### A table of minimum direct gap and ionisation energy for films that contain nitrogen

I calculated the minimum direct gap and ionisation energy of 12 films that contain nitrogen with vdW-DF-C09, using SIESTA, and the values are collected below. The calculations start from structures previously relaxed with PBEsol.

<table>
<tr><th>crystal</th><th>crystal structure</th><th>film</th><th>minimum direct gap (eV)</th><th>ionisation energy (eV)</th></tr>
<tr><td>Ba3GaN3(0001)</td><td>P6_3/m</td><td>14.2 Å</td><td>0.66</td><td>2.312</td></tr>
<tr><td>Sc4AlN5(100)</td><td>I4/m</td><td>13.9 Å</td><td>0.72</td><td>3.497</td></tr>
<tr><td>NaSnN(11-20)</td><td>P6_3mc</td><td>10.0 Å</td><td>0.77</td><td>3.258</td></tr>
<tr><td>Sc3In2N5(110)</td><td>I4/mmm</td><td>9.1 Å</td><td>0.78</td><td>4.109</td></tr>
<tr><td>MgGeN2(11-20)</td><td>P3m1</td><td>6.4 Å</td><td>1.11</td><td>4.933</td></tr>
<tr><td>Si3N4(0001)</td><td>P6_3/m</td><td>4.4 Å</td><td>1.29</td><td>5.881</td></tr>
<tr><td>Ga2PN(11-20)</td><td>P3m1</td><td>5.3 Å</td><td>1.30</td><td>5.345</td></tr>
<tr><td>GaInSbN(11-20)</td><td>P3m1</td><td>3.9 Å</td><td>1.41</td><td>4.857</td></tr>
<tr><td>AlB3PN3(010)</td><td>Cm</td><td>5.6 Å</td><td>1.68</td><td>5.383</td></tr>
<tr><td>ScAlN2(11-20)</td><td>P3m1</td><td>5.0 Å</td><td>1.84</td><td>4.238</td></tr>
<tr><td>AlGa5N6(10-10)</td><td>P31m</td><td>14.3 Å</td><td>2.16</td><td>5.986</td></tr>
<tr><td>KCSN(010)</td><td>Pbcm</td><td>9.9 Å</td><td>4.24</td><td>5.783</td></tr>
</table>

At the top of the range in minimum direct gap is KCSN(010) with 4.24 eV, at the bottom Ba3GaN3(0001) with 0.66 eV. Most crystals with a larger minimum direct gap also have a higher ionisation energy. ScAlN2(11-20) and Si3N4(0001) go against this. ScAlN2(11-20) has the larger minimum direct gap of the two (1.84 eV against 1.29 eV), but its ionisation energy of 4.238 eV is lower than the 5.881 eV of Si3N4(0001).